# Results table: band gaps of crystals of space group Pmm2 that contain sulfur

Calculated with SCAN in VASP, the band gaps of 8 crystals of space group Pmm2 that contain sulfur are collected in the table below. Relaxation of the crystal structures had been carried out with r2SCAN beforehand. The mean atomic mass is not a calculated result. It follows directly from the formula.

```
crystal  band gap (eV)  mean atomic mass (u)
CdHgTeS          0.000                118.16
KInTeS           0.174                 78.39
HgPbTeS          0.000                141.86
ZnHgTeS          0.000                106.41
KScTeS           1.408                 60.93
KAlTeS           0.281                 56.44
Zr3TiS8          1.120                 48.17
HgSnTeS          0.000                119.74
```

Splitting the table, the 4 crystals that contain mercury average 0.000 eV in band gap, while the remaining ones average 0.746 eV. Crystals with a larger band gap mostly have a lower mean atomic mass, though not in every case. One exception: KScTeS has the larger band gap (1.408 eV against 0.281 eV for KAlTeS), yet its mean atomic mass (60.93 u) is higher than that of KAlTeS (56.44 u).